# The Poisson's ratio, volume per atom and elastic constant C44 of crystals of space group R-3 that contain oxygen, as calculated

The following table holds calculated values of the Poisson's ratio, volume per atom and elastic constant C44 for 14 crystals of space group R-3 that contain oxygen. The calculations were done with SevenNet-0 in SevenNet.

| crystal | Poisson's ratio | volume per atom (Å³) | C44 (GPa) |
|---|---|---|---|
| LiBiO3 | 0.38 | 13.059 | 6 |
| Nb3RuO8 | 0.37 | 10.896 | 62 |
| CdSnO3 | 0.36 | 13.598 | 28 |
| MgCuO3 | 0.34 | 9.992 | 48 |
| Sr2TaBiO6 | 0.34 | 15.245 | 41 |
| LuGaO3 | 0.34 | 11.807 | 68 |
| MnCoO3 | 0.34 | 10.036 | 40 |
| MnSiO3 | 0.33 | 9.880 | 42 |
| AlInO3 | 0.31 | 10.884 | 67 |
| YSc2AlO6 | 0.28 | 12.086 | 56 |
| Lu2YAlO6 | 0.27 | 12.645 | 50 |
| Li2NbVO6 | 0.26 | 10.304 | 77 |
| Li2TaPO6 | 0.26 | 9.110 | 140 |
| Li2TaSbO6 | 0.23 | 10.835 | 106 |

The elastic constant C44 and the Poisson's ratio broadly run in opposite directions: the crystals with a higher elastic constant C44 mostly have a lower Poisson's ratio. This does not hold for Nb3RuO8 and MnSiO3. The elastic constant C44 of Nb3RuO8 is higher (62 GPa against 42 GPa), but its Poisson's ratio is higher, at 0.37 against 0.33. The 3 crystals that contain tantalum have a mean Poisson's ratio of 0.28, and the others one of 0.33. Of all crystals listed, LiBiO3 has the highest Poisson's ratio, at 0.38, and Li2TaSbO6 the lowest, at 0.23.